The table holds calculated minimum direct gaps of 8 crystals of space group Pm. Method: r2SCANh. Program: VASP 6.6.1. The structures used here come from a relaxation with r2SCAN. That step came first. Unlike the other values, the mean atomic mass is fixed by the formula.

| crystal | mean atomic mass (u) | minimum direct gap (eV) |
|---|---|---|
| MgHg3Te4 | 142.1 | 0.7 |
| MgHg3Se4 | 117.7 | 0.6 |
| MgHg3S4 | 94.3 | 1.2 |
| Ta3VO10 | 53.8 | 2.7 |
| Y2Al3B3N8 | 25.2 | 2.5 |
| Al4PN3 | 22.6 | 1.6 |
| Sc2Al3B3N8 | 19.7 | 3.4 |
| B4PN3 | 14.5 | 2.6 |

Sc2Al3B3N8 has the largest minimum direct gap in the table, 3.4 eV. The smallest minimum direct gap belongs to MgHg3Se4, with 0.6 eV. Where the mean atomic mass is higher, the minimum direct gap is mostly smaller. Ta3VO10 and Al4PN3 break the trend. The mean atomic mass is higher for Ta3VO10 (53.8 u) than for Al4PN3 (22.6 u). The minimum direct gap is larger for Ta3VO10 (2.7 eV) than for Al4PN3 (1.6 eV). Going down the group, the minimum direct gap changes direction: MgHg3S4 1.2 eV, MgHg3Se4 0.6 eV, MgHg3Te4 0.7 eV. The crystals that contain mercury number 3. Their minimum direct gap is 0.8 eV on average, against 2.6 eV for the others.